Calculations with RPBE in VASP 6.6.1 gave the volume per atom and Fermi velocity shown here for 12 elemental crystals.

| crystal | structure | volume per atom (Å³) | mean Fermi velocity (×10⁵ m/s) |
|---|---|---|---|
| Te | Pm-3m | 33.63 | 15.13 |
| Sb | Pm-3m | 30.80 | 15.73 |
| Ag | hcp | 18.71 | 13.19 |
| Ag | P6_3/mmc | 18.70 | 13.65 |
| Ag | fcc | 18.69 | 13.75 |
| Au | fcc | 18.45 | 13.27 |
| Mo | bcc | 15.97 | 7.75 |
| Pt | fcc | 15.88 | 3.94 |
| Si | I4_1/amd | 15.51 | 12.50 |
| Cu | fcc | 12.42 | 10.80 |
| Fe | bcc | 11.70 | 3.78 |
| Co | fcc | 11.17 | 3.65 |

The largest volume per atom in the table belongs to Te (33.63 Å³), the smallest volume per atom to Co (11.17 Å³). Where the volume per atom is larger, the Fermi velocity is mostly higher as well. Against the trend, Ag (hcp), although its volume per atom (18.71 Å³) is larger than that of Ag (fcc) (18.69 Å³), has a Fermi velocity of 13.19 ×10⁵ m/s, which is lower than the 13.75 ×10⁵ m/s of Ag (fcc). Mo and Si also depart from the tendency. Mo has the larger volume per atom (15.97 Å³ vs. 15.51 Å³) but the lower Fermi velocity (7.75 ×10⁵ m/s vs. 12.50 ×10⁵ m/s).